This entry records calculated change in volume per atom and distance to the site's neighbours for 8 point defects in crystals that contain ruthenium. All values were obtained with PET-MAD-S 1.6 as implemented in UPET 0.3.1.

```json
[
  {"crystal": "IrRu5", "crystal structure": "P-6m2", "defect": "20% Ag", "change in volume (%)": 4.269, "mean distance to neighbours (Å)": 2.803},
  {"crystal": "RuP2", "crystal structure": "Pnnm", "defect": "25% Ge", "change in volume (%)": 3.890, "mean distance to neighbours (Å)": 2.467},
  {"crystal": "LaRu2P2", "crystal structure": "I4/mmm", "defect": "25% Ag", "change in volume (%)": 2.109, "mean distance to neighbours (Å)": 2.481},
  {"crystal": "TiRu2WO8", "crystal structure": "Cmm2", "defect": "6.25% F", "change in volume (%)": 1.395, "mean distance to neighbours (Å)": 2.151},
  {"crystal": "TiAlNiRu", "crystal structure": "P4mm", "defect": "12.5% Sc", "change in volume (%)": 0.865, "mean distance to neighbours (Å)": 2.807},
  {"crystal": "Zr2FeRuSe2", "crystal structure": "R3m", "defect": "12.5% As", "change in volume (%)": 0.158, "mean distance to neighbours (Å)": 2.802},
  {"crystal": "PtRu5", "crystal structure": "P-6m2", "defect": "Cu-doped, +1.5% biaxial strain in the (0001) plane, cell of 24 atoms", "change in volume (%)": -0.329, "mean distance to neighbours (Å)": 2.709},
  {"crystal": "Ru", "crystal structure": "hcp", "defect": "6.25% Cu, +1.6% biaxial strain in the (0001) plane", "change in volume (%)": -0.385, "mean distance to neighbours (Å)": 2.692}
]
```

The change in volume per atom ranges from -0.385 % for Ru with 6.25% Cu to 4.269 % for IrRu5 with 20% Ag. Comparing the change in volume per atom with the distance to the site's neighbours across the table reveals no clear pattern.